# Formation energy, volume per atom and density of states near the Fermi level for crystals of space group P4/nmm

The table holds calculated formation energy, volume per atom and density of states near the Fermi level. It covers 8 crystals of space group P4/nmm. The method is SOGGA, and the program is VASP 6.6.1. The mean atomic mass is not a result of the calculations. It follows from the formula.

<table>
<tr><th>crystal</th><th>formation energy (eV/atom)</th><th>volume per atom (Å³)</th><th>DOS within 0.2 eV of the Fermi level (states/eV per atom)</th><th>mean atomic mass (u)</th></tr>
<tr><td>ScHfSb</td><td>−0.73</td><td>22.0</td><td>0.834</td><td>115.07</td></tr>
<tr><td>ScHfSn</td><td>−0.57</td><td>22.5</td><td>0.690</td><td>114.05</td></tr>
<tr><td>CdHgO2</td><td>−0.63</td><td>13.5</td><td>0.138</td><td>86.25</td></tr>
<tr><td>ScHfAl</td><td>−0.18</td><td>21.3</td><td>0.889</td><td>83.48</td></tr>
<tr><td>TiVAs</td><td>−0.48</td><td>15.2</td><td>0.626</td><td>57.91</td></tr>
<tr><td>CdCoO2</td><td>−0.69</td><td>11.2</td><td>0.771</td><td>50.84</td></tr>
<tr><td>TiVN</td><td>−1.35</td><td>10.7</td><td>0.466</td><td>37.61</td></tr>
<tr><td>TiVC</td><td>−0.58</td><td>11.3</td><td>0.760</td><td>36.94</td></tr>
</table>

The volume per atom ranges from 10.7 Å³ for TiVN to 22.5 Å³ for ScHfSn. A higher mean atomic mass tends to go with a larger volume per atom. ScHfSb and ScHfSn are one exception to this. The mean atomic mass of ScHfSb is higher (115.07 u against 114.05 u). Its volume per atom is smaller (22.0 Å³ against 22.5 Å³). For the 3 crystals that contain scandium, the volume per atom averages 21.9 Å³. For all others it averages 12.4 Å³.